The lattice parameter a and minimum optical phonon frequency of 10 crystals of the CdI2 type are collected here. Each value is the result of a calculation with r2SCAN+D3(BJ) in the unnamed code.

| crystal | a (Å) | min. optical phonon at Γ (cm⁻¹) |
|---|---|---|
| NiO2 | 2.7732 | 532.67 |
| GeO2 | 2.8601 | 431.15 |
| TaO2 | 3.0279 | 326.83 |
| SnO2 | 3.1872 | 419.49 |
| NiS2 | 3.3452 | 252.52 |
| PtS2 | 3.5516 | 306.93 |
| PtSe2 | 3.7302 | 176.83 |
| CdCl2 | 3.8363 | 137.07 |
| HfTe2 | 3.9722 | 94.16 |
| MgI2 | 4.1538 | 66.58 |

Crystals with a higher minimum optical phonon frequency tend to have a smaller lattice parameter a. SnO2 and TaO2 go against this. Although SnO2 has the higher minimum optical phonon frequency of the two (419.49 cm⁻¹ and 326.83 cm⁻¹), its lattice parameter a of 3.1872 Å is larger than the 3.0279 Å of TaO2.